We calculated the volume per atom and density of 9 crystals of space group Imma with PET-OMAD-S in UPET. The results are collected in the table below. The mean atomic mass in the table is not a result of the calculations. It follows directly from the chemical formula.

\begin{tabular}{lrrr}
\hline
crystal & mean atomic mass (u) & volume per atom (Å³) & density (g/cm³) \\
\hline
TiCoCuO4 & 33.5 & 9.821 & 5.66 \\
LaGaSe3 & 89.1 & 24.824 & 5.96 \\
ZrAlCu & 60.6 & 15.878 & 6.34 \\
CdCuAg & 94.6 & 16.330 & 9.62 \\
TiVRe & 95.0 & 15.082 & 10.46 \\
ZrTaMn & 109.0 & 16.695 & 10.85 \\
ZrVRe & 109.5 & 16.559 & 10.98 \\
AlCuW & 91.5 & 13.227 & 11.48 \\
HfVRe & 138.5 & 16.304 & 14.11 \\
\hline
\end{tabular}

The density is highest for HfVRe, at 14.11 g/cm³, and lowest for TiCoCuO4, at 5.66 g/cm³. Crystals with a higher density mostly have a higher mean atomic mass as well. This is a tendency, not a strict rule. Compare AlCuW and TiVRe. AlCuW has the higher density, 11.48 g/cm³ against 10.46 g/cm³. Its mean atomic mass, however, is lower: 91.5 u against 95.0 u. Compare the two quantities that make up density. The mean atomic mass is larger for TiVRe, which on its own would raise its density. The volume per atom, 15.082 Å³ for TiVRe against 13.227 Å³ for AlCuW, is also larger, and this effect is stronger. That is why TiVRe is the less dense of the two. Consider the series TiVRe 10.46 g/cm³, ZrVRe 10.98 g/cm³, HfVRe 14.11 g/cm³. One element is replaced by the next one down the same group, and each time the density increases. For the 3 crystals that contain rhenium, the mean density is 11.85 g/cm³, compared with 8.32 g/cm³ for the others.